# Calculated electron affinity and band gap of films that contain germanium

Calculated values of electron affinity and band gap for 12 films that contain germanium are collected in the table. The calculations used PBE in GPAW. The crystal structures were relaxed beforehand with another method, r2SCAN.

```
crystal,crystal structure,film,electron affinity (eV),band gap (eV)
GeO2(101),rutile,7.3 Å,4.843,2.19
SiGe(11-20),P-6m2,"7.8 Å, H-capped",3.250,1.50
SiGeO4(100),P2_1,13.0 Å,5.146,1.38
ZrGeO4(010),Cmmm,13.4 Å,6.002,1.29
Si2Ge(100),Imm2,"7.8 Å, H-capped",3.251,1.28
Si3Ge(11-20),R3m,"7.8 Å, H-capped",3.456,1.19
GeSnSeS(11-20),R3m,4.0 Å,3.487,1.15
Tl2CdGeTe4(100),I-42m,12.5 Å,4.449,0.82
MgGeN2(11-20),R3m,9.6 Å,4.063,0.77
SiGeSnN4(010),P2_1/m,6.3 Å,5.012,0.70
GeSnTe2(010),Cm,12.9 Å,4.035,0.66
SiGe3(010),Imm2,"19.6 Å, H-capped",3.871,0.29
```

In this table the band gap and the electron affinity show no clear relation. With a band gap of 1.29 eV and 1.28 eV, ZrGeO4(010) and Si2Ge(100) are close, but their electron affinity differs clearly, 6.002 eV against 3.251 eV. For the 3 crystals that contain oxygen, the mean band gap comes to 1.62 eV. The other crystals give a mean of 0.93 eV.